Using UPET 0.3.1 at the PET-OMat-S level, I obtained the density and mean nearest-neighbour distance for 14 crystals of space group C2, as tabulated below. Unlike the other columns, the mean atomic mass requires no calculation and is derived from the formula alone.

| crystal | density (g/cm³) | mean atomic mass (u) | mean nearest-neighbour distance (Å) |
|---|---|---|---|
| Li2Al2SeS3 | 2.4 | 30.37 | 2.3344 |
| Si2CO6 | 2.8 | 18.24 | 1.4947 |
| SnSiO4 | 3.1 | 35.13 | 1.7092 |
| Al2Cu2SeS3 | 3.8 | 44.53 | 2.3045 |
| NbCrP8 | 4.0 | 39.27 | 2.2491 |
| Mg3Zn3Ga4N8 | 5.0 | 36.67 | 1.9970 |
| Al8Ni2PtRu | 5.6 | 52.45 | 2.5184 |
| Na2HfWO6 | 5.9 | 50.43 | 2.0504 |
| ZrTi2TaSi6Ge2 | 6.1 | 56.81 | 2.5901 |
| Al3Mo3SiGe2 | 6.7 | 60.24 | 2.6038 |
| Zr3Hf5Si8 | 8.3 | 86.93 | 2.5826 |
| W2Mo4Si3 | 8.6 | 92.86 | 2.4085 |
| TaSiGe | 10.0 | 93.89 | 2.6189 |
| TaNb2Al2W3 | 12.2 | 121.53 | 2.6170 |

I observe a tendency for the mean atomic mass to increase along with the mean nearest-neighbour distance, with some exceptions. An exception is found for Li2Al2SeS3 and Na2HfWO6: the mean nearest-neighbour distance of Li2Al2SeS3 is larger (2.3344 Å against 2.0504 Å), yet its mean atomic mass is lower (30.37 u against 50.43 u). At the upper end of the mean nearest-neighbour distance values lies TaSiGe with 2.6189 Å. At the lower end lies Si2CO6 with 1.4947 Å. Al3Mo3SiGe2 and TaNb2Al2W3 have nearly the same mean nearest-neighbour distance (2.6038 Å and 2.6170 Å) but clearly different mean atomic masses (60.24 u and 121.53 u).

Whether all of these crystals can actually be made is not addressed by the calculations, and some of them exist only on paper.